Here we turn to 10 films with (11-20) faces that contain arsenic. Their mean nearest-neighbour distance and surface energy, as listed in the table, come from calculations with MACE-MPA-0 performed in MACE.

| crystal | crystal structure | film | mean nearest-neighbour distance (Å) | surface energy (J/m²) |
|---|---|---|---|---|
| Ga2AsN(11-20) | R3m | 7.3 Å | 2.059 | 0.31 |
| Ga2SbAs(11-20) | P3m1 | 6.3 Å | 2.505 | 0.38 |
| HfAs(11-20) | P6_3/mmc | 3.8 Å | 2.650 | 1.04 |
| Sr2Ag2PbAs(11-20) | P-6m2 | 7.1 Å | 2.884 | 0.61 |
| BeGeAs2(11-20) | R3m | 7.6 Å | 2.308 | 0.61 |
| Ga5AsP4(11-20) | R3m | 7.9 Å | 2.361 | 0.68 |
| MoAs(11-20) | P6_3/mmc | 5.0 Å | 2.485 | 1.35 |
| Ga2AsP(11-20) | R3m | 3.9 Å | 2.356 | 0.58 |
| GaInAs2(11-20) | R3m | 4.2 Å | 2.492 | 0.42 |
| NaSn2As2(11-20) | R-3m | 6.1 Å | 2.721 | 0.46 |

The surface energy gives little indication of the mean nearest-neighbour distance here. A mean surface energy of 0.47 J/m² holds for the 5 crystals that contain gallium, and one of 0.81 J/m² for all other entries.